### Crystals of four elements, computed birefringence and elastic constant C44

The following table contains the birefringence and elastic constant C44 of 8 crystals of four elements. All values are calculated, using PBEsol in VASP 6.6.1.

| crystal | structure | birefringence, extraordinary less ordinary index | C44 (GPa) |
|---|---|---|---|
| MgZrTlIr | F-43m | 0.000 | 79.61 |
| ScAlGa2N4 | P-4m2 | 0.012 | 75.07 |
| Lu2GaInO6 | R3 | -0.070 | 66.42 |
| Zn2BeSeS2 | I-4m2 | 0.007 | 49.42 |
| Ba2CdSe2F2 | P-4m2 | -0.233 | 31.41 |
| ZrHfSn2O8 | P-4m2 | 0.010 | 23.99 |
| AlGaAg2O4 | P-3m1 | -0.164 | 17.79 |
| Ca2MgP2O8 | R-3m | 0.042 | 7.44 |

The birefringence ranges from -0.233 for Ba2CdSe2F2 to 0.042 for Ca2MgP2O8. Comparing the elastic constant C44 with the birefringence across the table reveals no clear pattern.